Effective hole mass, effective electron mass and band gap of crystals that contain antimony

Each row is one of 8 crystals that contain antimony. The effective hole mass, effective electron mass and band gap come from calculations with PBE. The program was GPAW 26.7.0 with local orbitals.

\begin{tabular}{lrrrr}
\hline
crystal & structure & hole mass (mₑ) & electron mass (mₑ) & band gap (eV) \\
\hline
GaAlSb2 & Pmn2\_1 & 0.079 & 0.03 & 0.484 \\
Al3InSb4 & Amm2 & 0.113 & 0.05 & 0.703 \\
Al3In3SbAs2P3 & P31m & 0.130 & 0.07 & 0.298 \\
Al3SbAsP & P3m1 & 0.242 & 0.14 & 0.577 \\
Na4Au2SbAs & Amm2 & 0.329 & 0.15 & 0.417 \\
ScAlSb2 & R3m & 0.372 & 0.70 & 0.876 \\
BiSbO4 & I4\_1/a & 1.399 & 0.71 & 2.173 \\
Ta3SbO10 & Pm & 2.404 & 0.96 & 1.354 \\
\hline
\end{tabular}

On the whole, a crystal with a larger band gap also has a larger effective hole mass. This is a tendency, not a law. Compare Al3InSb4 and Na4Au2SbAs. Al3InSb4 has the larger band gap, 0.703 eV against 0.417 eV. But its effective hole mass, 0.113 mₑ, is smaller than the 0.329 mₑ of Na4Au2SbAs. These results say nothing about whether each crystal can actually be made. Some of them exist only on paper.